## Table of interlayer binding energy, band gap, ionisation energy and electron affinity for sheets that contain sulfur

For 8 sheets that contain sulfur, the interlayer binding energy, band gap, ionisation energy and electron affinity given here were calculated with PBE+D3(BJ), using VASP.

```
crystal	form	binding energy of the two layers (J/m²)	band gap (eV)	ionisation energy (eV)	electron affinity (eV)
WS2	turned 180°, S over a hollow	0.4901	1.4	5.3	3.818
GaS	parallel, S over Ga	0.2885	2.1	5.9	3.835
MoS2	turned 180°, S over a hollow	0.4672	1.3	5.4	4.129
HfS2	turned 180°, S over Hf	0.3550	1.1	6.3	5.191
ZrSeS	turned 180°, Se over Zr	0.3718	0.6	5.8	5.209
SnS2	turned 180°, S over a deeper S	0.3019	1.4	6.7	5.256
ZrS2	turned 180°, S over Zr	0.3603	1.0	6.4	5.362
In2S3	turned 180°, S over In	0.3291	0.9	6.7	5.857
```

At 0.4901 J/m², the interlayer binding energy of WS2 is the highest listed here. The lowest value, 0.2885 J/m², is that of GaS. Where the interlayer binding energy is higher, the ionisation energy is mostly lower. For ZrS2 (interlayer binding energy 0.3603 J/m², ionisation energy 6.4 eV) and GaS (interlayer binding energy 0.2885 J/m², ionisation energy 5.9 eV), the tendency fails: the higher interlayer binding energy belongs to ZrS2, yet its ionisation energy is higher.